For this table we took 9 crystals of space group P2_1 that contain antimony and ran PET-OMat-S calculations in UPET 0.3.1 to get their lattice parameter a, lattice parameter b and density. The mean atomic mass in the table was not a calculated result. It followed directly from the formula.

\begin{tabular}{lrrrr}
\hline
crystal & a (Å) & b (Å) & density (g/cm³) & mean atomic mass (u) \\
\hline
CrAlFeSb & 4.92 & 4.9569 & 7.07 & 64 \\
Mn2AlSb & 4.96 & 5.0367 & 6.88 & 65 \\
MnCrAlSb & 4.99 & 5.0469 & 6.76 & 64 \\
Al2GaSbN2 & 6.01 & 5.5950 & 4.95 & 46 \\
Ni2Sb2PCl & 6.09 & 5.9220 & 6.46 & 71 \\
Pt2Sb2PCl & 6.41 & 6.2488 & 9.12 & 117 \\
Pd2Sb2PCl & 6.32 & 6.3050 & 6.87 & 87 \\
Pd2Sb2PBr & 6.36 & 6.3712 & 7.24 & 95 \\
Pd2Sb2PI & 6.44 & 6.4748 & 7.46 & 102 \\
\hline
\end{tabular}

The largest lattice parameter a in the table belonged to Pd2Sb2PI (6.44 Å), and the smallest lattice parameter a belonged to CrAlFeSb (4.92 Å). Crystals whose lattice parameter b was larger usually had a lattice parameter a that was larger as well, with some exceptions.

Pd2Sb2PCl and Pt2Sb2PCl were among the cases that broke the trend. With 6.3050 Å, Pd2Sb2PCl had a lattice parameter b that was larger than the 6.2488 Å of Pt2Sb2PCl, and still its lattice parameter a of 6.32 Å was smaller than the 6.41 Å of Pt2Sb2PCl. In the series Ni2Sb2PCl 6.09 Å, Pd2Sb2PCl 6.32 Å, Pt2Sb2PCl 6.41 Å, where only one element changed down a group, the lattice parameter a went up each time.